# Crystals that contain aluminium: maximum zone-centre phonon frequency without LO shift, minimum direct gap and density

For each of 6 crystals that contain aluminium, the table gives the maximum zone-centre phonon frequency without LO shift, minimum direct gap and density as calculated with HSE06 in VASP.

| crystal | max. phonon at Γ, no LO shift (cm⁻¹) | minimum direct gap (eV) | density (g/cm³) |
|---|---|---|---|
| AlSb (zinc blende) | 320.3 | 2.3 | 4.2 |
| AlBN2 (R3m) | 1048.6 | 5.4 | 3.4 |
| AlAgTe2 (P-4m2) | 347.2 | 1.4 | 5.3 |
| LiMg2AlSe4 (I-42m) | 365.9 | 3.9 | 3.3 |
| AlAgSe2 (I-42d) | 362.8 | 2.3 | 4.9 |
| Mg2AlAgSe4 (I-42m) | 359.3 | 2.9 | 4.1 |

Of the crystals listed, AlBN2 has the largest minimum direct gap (5.4 eV) and AlAgTe2 the smallest minimum direct gap (1.4 eV). The densities and minimum direct gaps broadly run in opposite directions: crystals with a higher density mostly show a smaller minimum direct gap. Compare AlBN2 with LiMg2AlSe4: the density is 3.4 g/cm³ for AlBN2 and 3.3 g/cm³ for LiMg2AlSe4, so higher for AlBN2, whereas the minimum direct gap of AlBN2, 5.4 eV, is larger than that of LiMg2AlSe4, 3.9 eV. Of the crystals listed, 3 contain silver. Their mean minimum direct gap is 2.2 eV, compared with 3.9 eV for the others.